The following table gathers 10 crystals of space group P4/mmm that contain fluorine, together with their density and band gap as calculated at the LDA level in GPAW. Unlike the other columns, the mean atomic mass was not calculated but simply follows from the formula of each crystal.

| crystal | density (g/cm³) | band gap (eV) | mean atomic mass (u) |
|---|---|---|---|
| CsPbBr2F | 5.359 | 1.4 | 104 |
| HgPbF4 | 9.054 | 1.8 | 81 |
| Ag2ClF | 6.813 | 0.0 | 68 |
| NbTeF2 | 5.081 | 0.0 | 65 |
| RbNaPb2F6 | 5.587 | 2.5 | 64 |
| Cu2ClF | 5.886 | 0.0 | 45 |
| CdCuF4 | 6.304 | 0.0 | 42 |
| CsAlF4 | 4.600 | 7.1 | 39 |
| Mg2SnPF3 | 3.593 | 0.0 | 36 |
| Li2ClF | 2.339 | 6.1 | 17 |

As a rule, though not without exceptions, the crystals whose mean atomic mass is higher are also those whose density is higher. Not every pair follows the trend. Compare CsPbBr2F and CdCuF4: the mean atomic mass is 104 u for CsPbBr2F and 42 u for CdCuF4, while the density is 5.359 g/cm³ and 6.304 g/cm³, so here the density is lower for the crystal whose mean atomic mass is higher.

Why is CsPbBr2F less dense than CdCuF4 despite its heavier atoms? Its atoms each take up 32.16 Å³, whereas those of CdCuF4 need only 11.06 Å³, and since density equals mean atomic mass over volume per atom, that is what decides the comparison. Compare also NbTeF2 with Cu2ClF. Although NbTeF2 has the higher mean atomic mass, 65 u as opposed to 45 u, the density of NbTeF2 is lower: 5.081 g/cm³ against 5.886 g/cm³ for Cu2ClF. Although the atoms of NbTeF2 are heavier, it is the less dense of the two, because they take up more room: 21.12 Å³ per atom against 12.80 Å³ for Cu2ClF. Since density is the mean atomic mass divided by the volume per atom, this larger volume accounts for the result. With LDA, calculated band gaps usually come out smaller than the measured values.